Results for crystals that contain chlorine: density, band gap, effective electron mass and effective hole mass

Using PBE+D3(BJ) in SIESTA, we calculate the density, band gap, effective electron mass and effective hole mass for each of 11 crystals that contain chlorine. The table shows the values.

```
crystal              density (g/cm³)  band gap (eV)  electron mass (mₑ)  hole mass (mₑ)
AgCl (rock salt)               5.627            1.1               0.269            0.70
KPb2PCl2 (P-6m2)               5.332            0.3               0.568            0.63
Cs2CdClF3 (Immm)               4.468            3.7               0.508            0.90
CsSnI2Cl (Pmmm)                4.313            1.8               0.787            0.35
LiAgCl2 (R-3m)                 4.108            2.7               0.386            0.99
Cs2CdCl2F2 (I4/mmm)            3.973            3.6               0.526            0.83
BaCl2 (fluorite)               3.543            5.8               0.334            1.17
Cs3BrCl2 (P-6m2)               3.486            4.6               0.389            4.04
KSr2AsCl2 (P-6m2)              3.204            0.7               0.275            0.94
Li5BrCl4 (I4/mmm)              2.536            6.1               0.381            0.98
NaCl (rock salt)               2.214            5.3               0.397            1.29
```

Crystals with a higher density mostly have a smaller effective hole mass. AgCl and CsSnI2Cl go against this tendency: AgCl has the higher density (5.627 g/cm³ against 4.313 g/cm³), yet its effective hole mass is larger, 0.70 mₑ against 0.35 mₑ.

With almost equal density, 3.543 g/cm³ for BaCl2 and 3.486 g/cm³ for Cs3BrCl2, the two crystals still differ clearly in effective hole mass (1.17 mₑ and 4.04 mₑ). The density ranges from 2.214 g/cm³ for NaCl to 5.627 g/cm³ for AgCl.